**Calculated mean nearest-neighbour distance, density and density of states near the Fermi level of crystals that contain cadmium**

Listed here are 6 crystals that contain cadmium with their mean nearest-neighbour distance, density and density of states near the Fermi level. The values come from calculations with optB86b-vdW, run in VASP 6.6.1. The column of mean atomic masses is taken from the formulas and not from the calculations.

```
crystal   structure  mean nearest-neighbour distance (Å)  density (g/cm³)  mean atomic mass (u)  DOS within 0.2 eV of the Fermi level (states/eV per atom)
TiCdSeO2     P4/mmm                                2.228            5.717                    54                                                      0.162
CaCd3O4       Pm-3m                                2.374            6.846                    55                                                      0.112
Cd3HgO4       Pm-3m                                2.389            9.161                    75                                                      0.123
CdGeP2          R3m                                2.390            4.352                    62                                                      0.258
Al7Cd        P4/mmm                                2.860            3.611                    38                                                      0.428
ScCd      CsCl type                                3.035            6.071                    79                                                      1.083
```

In most cases, a crystal whose density of states near the Fermi level is higher also has a larger mean nearest-neighbour distance. Against the trend, TiCdSeO2 combines a higher density of states near the Fermi level than CaCd3O4 (0.162 states/eV per atom versus 0.112 states/eV per atom) with a smaller mean nearest-neighbour distance (2.228 Å versus 2.374 Å).

Split by whether they contain oxygen, the crystals give mean densities of states near the Fermi level of 0.132 states/eV per atom for the 3 that do and 0.590 states/eV per atom for the others. In this set the density of states near the Fermi level is highest for ScCd (1.083 states/eV per atom) and lowest for CaCd3O4 (0.112 states/eV per atom).